## Calculated formation energy, density of states near the Fermi level and mean nearest-neighbour distance of crystals that contain nitrogen

This table gives the formation energy, density of states near the Fermi level and mean nearest-neighbour distance of 8 crystals that contain nitrogen as calculated with PBE in CP2K 2026.2.

| crystal | structure | formation energy (eV/atom) | DOS within 0.2 eV of the Fermi level (states/eV per atom) | mean nearest-neighbour distance (Å) |
|---|---|---|---|---|
| ZrNb4C2N3 | R-3m | -0.9071 | 0.4 | 2.229 |
| HfTi2N3 | P-3m1 | -1.8255 | 0.4 | 2.164 |
| ZrHf2TiN4 | I-4m2 | -1.7800 | 0.4 | 2.226 |
| ZrTiN2 | Pmmn | -1.6959 | 0.3 | 2.184 |
| Hf4CN3 | R-3m | -1.7082 | 0.3 | 2.266 |
| AlWCN | P3m1 | -0.2822 | 0.2 | 1.965 |
| Ta2Mo2CN3 | C2/m | -0.6865 | 0.2 | 2.168 |
| TiSiGe2N4 | I-4 | -0.3072 | 0.1 | 1.934 |

As a rule, where the formation energy is higher, the density of states near the Fermi level is lower. The formation energy of ZrNb4C2N3 is higher than that of Hf4CN3, -0.9071 eV/atom compared with -1.7082 eV/atom, and still its density of states near the Fermi level is higher: 0.4 states/eV per atom for ZrNb4C2N3, 0.3 states/eV per atom for Hf4CN3. Splitting the table into the 3 crystals that contain hafnium and the rest gives mean formation energy values of -1.7712 eV/atom and -0.7758 eV/atom.